For 9 crystals of space group C2 that contain nitrogen, the band gaps were computed with HSE06@PBE in GPAW, and the results appear in the table. All crystal structures had been relaxed beforehand using PBEsol. The average atomic mass came from the formula alone, not from the calculations.

| crystal | mean atomic mass (u) | band gap (eV) |
|---|---|---|
| InAlN2 | 42 | 2.05 |
| HfSi2Ge3N8 | 40 | 3.16 |
| Hf3Ge3N8 | 62 | 2.94 |
| Si3Ge2SnN8 | 33 | 3.76 |
| NaLi3H8N4 | 7 | 4.09 |
| Li2Nb2N3F3 | 30 | 2.80 |
| Al2B3N5 | 16 | 4.64 |
| HfSi3Ge2N8 | 37 | 3.33 |
| ZrSi2Ge3N8 | 34 | 3.08 |

The band gap ranged from 2.05 eV for InAlN2 to 4.64 eV for Al2B3N5. Broadly, the crystals with the larger band gaps were those with the lower mean atomic masses. Not every pair followed this tendency. HfSi2Ge3N8 had the larger band gap (3.16 eV against 2.80 eV for Li2Nb2N3F3), yet its mean atomic mass was higher: 40 u against 30 u.